Calculated minimum direct gap, effective electron mass and effective hole mass of crystals that contain arsenic

This table gives the minimum direct gap, effective electron mass and effective hole mass for 8 crystals that contain arsenic. The values come from calculations with PBE+D3(BJ), done in SIESTA. The geometry of each crystal was relaxed beforehand, using PBEsol. The mean atomic mass follows directly from the formula. No calculation is needed for it.

```
crystal      structure  minimum direct gap (eV)  mean atomic mass (u)  electron mass (mₑ)  hole mass (mₑ)
Na3AsSe4       P-42_1c                    0.485                  57.5               0.448            0.74
Al4Ga4AsP7        P3m1                    1.318                  42.4               0.318            0.29
B3SbAsP             Cm                    1.098                  43.3               0.295            0.26
AlIn2AsP2        I-4m2                    1.062                  65.6               0.093            0.18
GaIn4AsP4           Cm                    0.633                  72.8               0.057            0.13
Ga3SbAsP            Cm                    0.540                  72.8               0.049            0.10
Al2GaIn2As5        R3m                    0.403                  72.8               0.045            0.10
In2AsP           I-42d                    0.318                  83.9               0.024            0.07
```

In most cases, a larger effective hole mass goes with a larger effective electron mass.

Not every crystal here has been made. Calculations of this kind cannot tell whether it can be. Some are known only on paper.